# Table of crystals that contain lanthanum with computed volume per atom, formation energy and density

Here we have 7 crystals that contain lanthanum. Their volume per atom, formation energy and density were computed with LDA, using GPAW 26.7.0. Keep in mind that volumes from LDA tend to be slightly smaller than measured ones, which makes the densities slightly too high.

```
crystal            volume per atom (Å³)  formation energy (eV/atom)  density (g/cm³)
Sr3LaSi8 (C222)                   21.34                     -0.5226            4.062
LaVO4 (I4_1/amd)                  14.47                     -3.3363            4.855
LaFe4P12 (Im-3)                   13.46                     -0.8263            5.328
LaScO3 (P3m1)                     13.15                     -3.6774            5.856
LaYTa2O8 (C2)                     12.41                     -3.6129            8.005
LaRh3Si2 (P6/mmm)                 16.07                     -1.0303            8.676
La2GaCdAg4 (R-3m)                 21.07                     -0.2653            8.782
```

The volume per atom runs from 12.41 Å³ for LaYTa2O8 up to 21.34 Å³ for Sr3LaSi8. If you compare crystals two at a time, the one with the larger volume per atom mostly also has the higher formation energy. The tendency does not hold for Sr3LaSi8 compared with La2GaCdAg4. Although the volume per atom of Sr3LaSi8 is larger, at 21.34 Å³ against 21.07 Å³, its formation energy of -0.5226 eV/atom is lower than the -0.2653 eV/atom of La2GaCdAg4. Averaged over the 3 crystals that contain oxygen, the volume per atom is 13.34 Å³, compared with 17.98 Å³ for the rest.